# Change in volume per atom, substitution energy and distance to the site's neighbours of point defects in crystals that contain chlorine

Below, the table shows the change in volume per atom, substitution energy and distance to the site's neighbours of 11 point defects in crystals that contain chlorine, as we calculate them with MACE-MPA-0 in MACE.

```
crystal     crystal structure                      defect  change in volume (%)  substitution energy (eV)  mean distance to neighbours (Å)
KZn2BCl2O3                R32   S-doped, cell of 36 atoms                 0.382                      3.07                             2.20
Ti2NCl                  P-6m2   O-doped, cell of 36 atoms                 4.182                     -2.04                             2.24
Cs2SnCl6                Fm-3m  Al-doped, cell of 36 atoms                -0.136                     -1.23                             2.37
AlH6ClO4                 C2/c   I-doped, cell of 48 atoms                 5.681                      1.14                             2.51
CoCl2                   I-42d  Bi-doped, cell of 30 atoms                 3.912                     -0.42                             2.64
Ag4Br3Cl                Pm-3m  Zn-doped, cell of 32 atoms                 0.023                     -0.31                             2.69
Mg2PCl                    R3m  Te-doped, cell of 28 atoms                 2.468                      0.45                             2.78
Cs2AgBiCl6              Fm-3m  Pb-doped, cell of 40 atoms                 3.733                     -0.94                             2.84
LaCl3                  P6_3/m  Se-doped, cell of 24 atoms                 0.733                      2.26                             3.36
Th2BrN2Cl              P2_1/m  Se-doped, cell of 24 atoms                -1.092                      0.90                             3.57
CsMgCl3              P6_3/mmc  Rb-doped, cell of 30 atoms                -0.875                      0.20                             3.78
```

The distance to the site's neighbours does not follow the substitution energy in any clear way here. At 3.07 eV, the substitution energy of S-doped KZn2BCl2O3 is the highest substitution energy in the table. The lowest substitution energy belongs to O-doped Ti2NCl, with -2.04 eV.

These energies describe neutral defects, with atoms exchanged with the pure elements.